**Crystals of space group P-3m1 that contain nitrogen: density and mean nearest-neighbour distance**

Below are 13 crystals of space group P-3m1 that contain nitrogen. Their density and mean nearest-neighbour distance come from calculations with PET-MAD-S 1.6 in UPET. Unlike the other columns, the mean atomic mass is not calculated. It is taken from the formula.

\begin{tabular}{lrrr}
\hline
crystal & density (g/cm³) & mean atomic mass (u) & mean nearest-neighbour distance (Å) \\
\hline
YAl5N6 & 4.59 & 25.7 & 2.081 \\
Al2BN3 & 4.06 & 17.8 & 1.920 \\
TiNb2N3 & 7.37 & 45.9 & 2.165 \\
CaMg2N2 & 2.95 & 23.3 & 2.216 \\
HfNb2N3 & 10.09 & 67.7 & 2.205 \\
Nb2CN & 8.00 & 53.0 & 2.223 \\
AlGa2N3 & 6.43 & 34.7 & 2.067 \\
TaWN2 & 15.70 & 98.2 & 2.198 \\
ZrNb2N3 & 7.82 & 53.2 & 2.227 \\
Y2AlN3 & 5.46 & 41.1 & 2.294 \\
Zr2HfN3 & 9.29 & 67.2 & 2.266 \\
VWN2 & 11.62 & 65.7 & 2.102 \\
Ti4Al2CN & 4.17 & 33.9 & 2.278 \\
\hline
\end{tabular}

In the table, the mean nearest-neighbour distance ranges from 1.920 Å for Al2BN3 to 2.294 Å for Y2AlN3. So Y2AlN3 has the largest mean nearest-neighbour distance and Al2BN3 the smallest mean nearest-neighbour distance. There is no clear trend between mean nearest-neighbour distance and mean atomic mass in this set of crystals. In the series TiNb2N3 2.165 Å, ZrNb2N3 2.227 Å, HfNb2N3 2.205 Å, one element moves down its group. The mean nearest-neighbour distance does not change in one direction only.